### Films with (10-10) faces compared by band gap, ionisation energy and electron affinity

For 8 films with (10-10) faces the table gives band gap, ionisation energy and electron affinity, each value calculated at the WC level with GPAW. Before any of this, the structures had been relaxed with a different method, PBE.

| crystal | crystal structure | film | band gap (eV) | ionisation energy (eV) | electron affinity (eV) |
|---|---|---|---|---|---|
| CdSe(10-10) | wurtzite | 15.2 Å | 0.974 | 5.761 | 4.786 |
| CdTe(10-10) | wurtzite | 16.1 Å | 0.997 | 5.329 | 4.332 |
| GaP(10-10) | wurtzite | 10.1 Å | 1.413 | 5.296 | 3.884 |
| ZnS(10-10) | wurtzite | 6.7 Å | 2.308 | 6.126 | 3.818 |
| Al6As5P(10-10) | P31m | 18.1 Å | 1.464 | 5.236 | 3.772 |
| SiO2(10-10) | R32 | 9.3 Å | 4.361 | 7.656 | 3.295 |
| ZnTe(10-10) | wurtzite | 3.8 Å | 2.270 | 5.446 | 3.176 |
| SiC(10-10) | P6_3mc | 8.1 Å, H-capped | 2.664 | 5.005 | 2.341 |

CdSe(10-10) comes out with the largest electron affinity in the table, 4.786 eV, while SiC(10-10) has the smallest, 2.341 eV. Looking across the table, a larger band gap tends to come with a smaller electron affinity. The tendency does not hold for every pair. ZnS(10-10) has the larger band gap (2.308 eV against 1.464 eV for Al6As5P(10-10)), yet its electron affinity of 3.818 eV is larger than that of Al6As5P(10-10), at 3.772 eV.